We calculated Poisson's ratio and Debye temperature for 16 crystals that contain carbon. All values come from MACE-MPA-0 calculations carried out in MACE.

\begin{tabular}{lrrr}
\hline
crystal & structure & Poisson's ratio & elastic Debye temperature (K) \\
\hline
Zr2HfCN2 & I4/mmm & 0.2398 & 615.3 \\
TaNbVC3 & I4mm & 0.2493 & 678.4 \\
TiNb3SiC3 & P3m1 & 0.2731 & 612.8 \\
TaSi3C4 & P3m1 & 0.2757 & 633.3 \\
WSiC2 & P3m1 & 0.2827 & 462.8 \\
MoSiC2 & R3m & 0.2833 & 582.3 \\
Ta3WC4 & Pm-3m & 0.2912 & 541.7 \\
Ge5Sn2C & P3m1 & 0.2914 & 277.5 \\
Si3GeC2 & P2\_1 & 0.3016 & 585.2 \\
TaNbC2 & P3m1 & 0.3053 & 553.5 \\
TiCrC & P3m1 & 0.3083 & 583.4 \\
VGaC2 & R3m & 0.3363 & 505.3 \\
AlNi3C & Pm-3m & 0.3381 & 481.1 \\
YScC3N6 & Cm & 0.3393 & 528.9 \\
Ge3Pb2C & P3m1 & 0.3623 & 150.0 \\
TiW3Si2C6 & P31m & 0.3973 & 302.4 \\
\hline
\end{tabular}

On the whole, Poisson's ratio and Debye temperature move in opposite directions here: where the Poisson's ratio is higher, the Debye temperature is mostly lower. The tendency does not hold for TiCrC and WSiC2. Although the Poisson's ratio of TiCrC is higher (0.3083 compared with 0.2827), its Debye temperature of 583.4 K is higher than the 462.8 K of WSiC2. Likewise, YScC3N6 has the higher Poisson's ratio when set against Ge5Sn2C, at 0.3393 versus 0.2914, while its Debye temperature, at 528.9 K, is higher than the 277.5 K of Ge5Sn2C.